For 15 crystals of space group P-3m1, the mean nearest-neighbour distance, formation energy and density given here were obtained from calculations with MACE-MPA-0, performed in MACE. The mean atomic mass follows from the formula of each compound and is included for reference, not as a calculated result.

```
crystal,mean nearest-neighbour distance (Å),mean atomic mass (u),formation energy (eV/atom),density (g/cm³)
La2ScAl3O9,2.0246,36.5,-3.297,5.7
Ti2WN3,2.1233,53.6,-1.190,9.1
Hf3SnPb2O9,2.2067,80.8,-2.671,9.3
ZrHf2Pb3O9,2.2220,80.9,-2.653,9.2
Zr3HfMo2N6,2.2544,60.7,-0.988,8.6
HfTaN2,2.2567,96.9,-1.182,14.1
AgAuO2,2.3232,84.2,0.041,10.1
Y2SO2,2.3975,48.4,-3.289,4.8
BaSrNi2S6,2.4722,53.5,-0.893,4.3
CoPd,2.5168,82.7,0.050,10.3
Ti3Be2Ga,2.5633,38.6,-0.212,4.7
NiCuSn2,2.5842,89.9,-0.142,8.1
PdRh5,2.7018,103.5,0.025,12.0
PdIr5,2.7125,177.9,0.025,20.4
EuCd2SbAs,2.8984,114.7,-0.562,6.8
```

Among the crystals in the table, CoPd has the highest formation energy, at 0.050 eV/atom, and La2ScAl3O9 has the lowest formation energy, at -3.297 eV/atom. In general, the mean nearest-neighbour distance tends to be larger where the formation energy is higher. One deviation concerns AgAuO2 and EuCd2SbAs. The formation energy is higher for AgAuO2, at 0.041 eV/atom against -0.562 eV/atom, but the mean nearest-neighbour distance of AgAuO2, 2.3232 Å, is smaller than that of EuCd2SbAs, 2.8984 Å. Among the crystals in the table, 5 contain oxygen. Their mean formation energy is -2.374 eV/atom, compared with -0.507 eV/atom for the remainder.